# Results for lead vacancies in crystals that contain selenium: maximum shift of a host atom and defect formation energy

The maximum shift of a host atom and defect formation energy of 9 lead vacancies in crystals that contain selenium were obtained from PBEsol calculations performed with Quantum ESPRESSO and are collected in the table.

| crystal | crystal structure | defect | max. shift of a host atom (Å) | defect formation energy (eV) |
|---|---|---|---|---|
| Sn2PbTe2Se | P3m1 | Pb vacancy, cell of 23 atoms | 0.218 | 1.2 |
| Pb3TeSe2 | P2/m | Pb vacancy (site 4 of 4), cell of 23 atoms | 0.216 | 2.1 |
| Pb4Te2SeS | Pmm2 | Pb vacancy (site 3 of 4), cell of 31 atoms | 0.199 | 2.1 |
| Pb2SeS | R-3m | Pb vacancy, cell of 27 atoms | 0.178 | 2.3 |
| SnPb4TeSe4 | R3m | Pb vacancy (site 2 of 4), cell of 29 atoms | 0.174 | 1.8 |
| Pb5Se2S3 | R-3m | Pb vacancy (site 2 of 3), cell of 29 atoms | 0.147 | 2.2 |
| Pb5SeS4 | R-3m | Pb vacancy (site 1 of 3), cell of 29 atoms | 0.141 | 2.2 |
| Pb3SeS2 | P-3m1 | Pb vacancy (next to 3 S and 3 Se), cell of 23 atoms | 0.134 | 2.3 |
| Rh3Pb2Se2 | R-3m | Pb vacancy (8-fold site), cell of 27 atoms | 0.096 | 2.5 |

The maximum shift of a host atom and the defect formation energy are found to change in opposite directions in most cases. Not every pair fits. For the Pb vacancy in Pb2SeS the maximum shift of a host atom is 0.178 Å and the defect formation energy is 2.3 eV. For the Pb vacancy in Pb5Se2S3 they are 0.147 Å and 2.2 eV. The defect formation energy of the Pb vacancy in Pb2SeS is higher, although its maximum shift of a host atom is larger.